**Point defects in crystals that contain copper: distance to the site's neighbours and change in volume per atom**

Calculated distance to the site's neighbours and change in volume per atom of 14 point defects in crystals that contain copper are given below. Method: r2SCAN+D3(BJ)-ATM. Program: unnamed code.

\begin{tabular}{lrrrr}
\hline
crystal & crystal structure & defect & mean distance to neighbours (Å) & change in volume (\%) \\
\hline
Cu2O & Pn-3m & Bi-doped, cell of 24 atoms & 2.33 & 6.074 \\
Cu4O3 & I4\_1/amd & Cl-doped, cell of 28 atoms & 2.15 & 5.790 \\
Cu3PS4 & Pmn2\_1 & Sb-doped, cell of 32 atoms & 2.48 & 2.688 \\
La2CuO4 & I4/mmm & Te-doped, cell of 35 atoms & 2.17 & 2.437 \\
CdCu2SnSe4 & I-42m & Bi-doped, cell of 32 atoms & 2.75 & 1.293 \\
CuSbS2 & Pnma & 25\% Ti & 2.38 & 1.230 \\
Cu3PSe4 & I-42m & As-doped, cell of 32 atoms & 2.41 & 1.111 \\
LaCuO3 & R-3c & F-doped, cell of 40 atoms & 2.04 & 0.937 \\
Ca3Zn2Cu2P4 & P-3m1 & Si-doped, cell of 33 atoms & 2.32 & 0.874 \\
CaCuAs & P6\_3/mmc & Ge-doped, cell of 24 atoms & 2.37 & 0.641 \\
CuGe2As3 & Cc & Al-doped, cell of 36 atoms & 2.44 & -0.347 \\
CuAgHgSiSe4 & I-4 & Ga-doped, cell of 32 atoms & 2.61 & -0.525 \\
Cu2PdO4 & I4\_1/a & N-doped, cell of 28 atoms & 1.90 & -0.576 \\
Cu2ZnSnS4 & I-4 & Ag-doped, cell of 32 atoms & 2.45 & -0.718 \\
\hline
\end{tabular}

For these crystals, change in volume per atom and distance to the site's neighbours are not related in any evident way. The change in volume per atom of Bi-doped Cu2O, 6.074 %, is the largest in the table. That of Ag-doped Cu2ZnSnS4, -0.718 %, is the smallest.